What follows is a table of substitution energy and maximum gap near the Fermi level for 9 point defects in crystals that contain nitrogen, computed with Quantum ESPRESSO at the PBE level.

```
crystal    crystal structure                      defect  substitution energy (eV)  max. gap near the Fermi level (eV)
Sc3GaN4                 R-3m  Co-doped, cell of 32 atoms                      0.72                                0.61
Zn2GeSnN4                 Pc  Ga-doped, cell of 32 atoms                      1.20                                0.78
Si3N4                  I-43d   V-doped, cell of 28 atoms                      1.54                                1.32
MgSiN2                Pna2_1  Li-doped, cell of 32 atoms                      2.27                                4.00
Ga3AlN4                 P3m1   S-doped, cell of 32 atoms                      2.73                                1.71
Si3Ge3N8                 P-6   C-doped, cell of 42 atoms                      2.88                                1.86
Ge2SiN4                I-42d   S-doped, cell of 28 atoms                      3.11                                1.28
LiZnN           half-Heusler  Hg-doped, cell of 48 atoms                      5.12                                0.74
ZrSi5N8                  I-4  Bi-doped, cell of 28 atoms                      5.40                                1.67
```

The maximum gaps near the Fermi level do not follow the substitution energies in any clear way across this set. Averaged over the 5 crystals that contain silicon, the maximum gap near the Fermi level is 2.03 eV. For the remaining crystals the mean is 0.96 eV. Among the crystals listed, the largest maximum gap near the Fermi level belongs to Li-doped MgSiN2 (4.00 eV) and the smallest maximum gap near the Fermi level to Co-doped Sc3GaN4 (0.61 eV).

Every defect is treated as neutral, and its energy is given for the exchange of atoms with the pure elements.